**Maximum shift of a host atom, outward shift of the neighbours and defect formation energy across point defects in crystals that contain titanium**

This entry covers 13 point defects in crystals that contain titanium. Their maximum shift of a host atom, outward shift of the neighbours and defect formation energy come from PBE calculations run in VASP.

```
crystal    crystal structure                                                                        defect  max. shift of a host atom (Å)  mean outward shift of neighbours (Å)  defect formation energy (eV)
ZrTiO4                Pmc2_1                                                  Ti vacancy, cell of 23 atoms                           1.14                                 0.374                        15.499
Ba2HfTiO6               Amm2                                                  Ba vacancy, cell of 29 atoms                           0.12                                 0.055                         8.367
TiMnO3                   R3c                                                  Ti vacancy, cell of 39 atoms                           0.40                                 0.330                         5.657
ZrHfTi2O8                I-4                                     O vacancy (site 2 of 2), cell of 23 atoms                           0.19                                −0.131                         5.478
BaSrTi2O6             P4/mmm                                     O vacancy (site 1 of 3), cell of 29 atoms                           0.16                                 0.159                         5.047
ZrTi3Si4                  Pm                                                  Zr vacancy, cell of 31 atoms                           0.17                                −0.119                         3.608
ZrHf2TiO8              P-42m                                           Ti-on-Hf antisite, cell of 24 atoms                           0.18                                −0.005                         2.018
Ti                       fcc                                                  Ti vacancy, cell of 26 atoms                           0.05                                 0.054                         1.947
Ti3Se4                P6_3/m                                    Se vacancy (6-fold site), cell of 27 atoms                           0.08                                 0.033                         1.292
TiSiO4                 I-4m2  Si-on-Ti antisite, −1.5% biaxial strain in the (001) plane, cell of 24 atoms                           0.16                                −0.162                         1.095
Ti3Ir                  Pm-3n                                           Ti-on-Ir antisite, cell of 32 atoms                           0.07                                 0.067                         0.684
TiVO4                   Cmmm     Ti-on-V antisite, +1% biaxial strain in the (001) plane, cell of 24 atoms                           0.05                                 0.028                        −2.107
TiIrO4                 I-4m2                                           Ti-on-Ir antisite, cell of 30 atoms                           0.08                                −0.028                        −7.814
```

The 4 crystals that contain zirconium have a mean maximum shift of a host atom of 0.42 Å, the others one of 0.13 Å. The maximum shift of a host atom mostly rises along with the defect formation energy. The Ba vacancy in Ba2HfTiO6 does not fit this tendency. Its defect formation energy is higher than that of the Ti-on-Hf antisite in ZrHf2TiO8 (8.367 eV against 2.018 eV), yet its maximum shift of a host atom is smaller (0.12 Å against 0.18 Å).